Birefringence, static permittivity, lattice parameter c and formation energy for a set of crystals of the CdI2 type

The table below lists the birefringence, static permittivity, lattice parameter c and formation energy of 6 crystals of the CdI2 type, calculated with PBE+D3(BJ) in VASP.

\begin{tabular}{lrrrr}
\hline
crystal & birefringence, extraordinary less ordinary index & static relative permittivity & c (Å) & formation energy (eV/atom) \\
\hline
HfO2 & -0.55 & 18 & 4.633 & -3.36 \\
BaCl2 & -0.12 & 6 & 5.369 & -2.58 \\
CdCl2 & -0.16 & 7 & 5.801 & -1.18 \\
MgCl2 & -0.07 & 5 & 5.848 & -2.00 \\
MgBr2 & -0.09 & 6 & 6.263 & -1.73 \\
MgI2 & -0.12 & 7 & 6.829 & -1.37 \\
\hline
\end{tabular}

As a rule, the formation energy tends to be higher where the lattice parameter c is larger. Compare MgBr2 and CdCl2: MgBr2 has a larger lattice parameter c, 6.263 Å against 5.801 Å, and still its formation energy of -1.73 eV/atom is lower than the -1.18 eV/atom of CdCl2. The formation energy ranges from -3.36 eV/atom for HfO2 to -1.18 eV/atom for CdCl2. For the 3 entries that contain magnesium, the formation energy averages -1.70 eV/atom. The remaining entries average -2.37 eV/atom.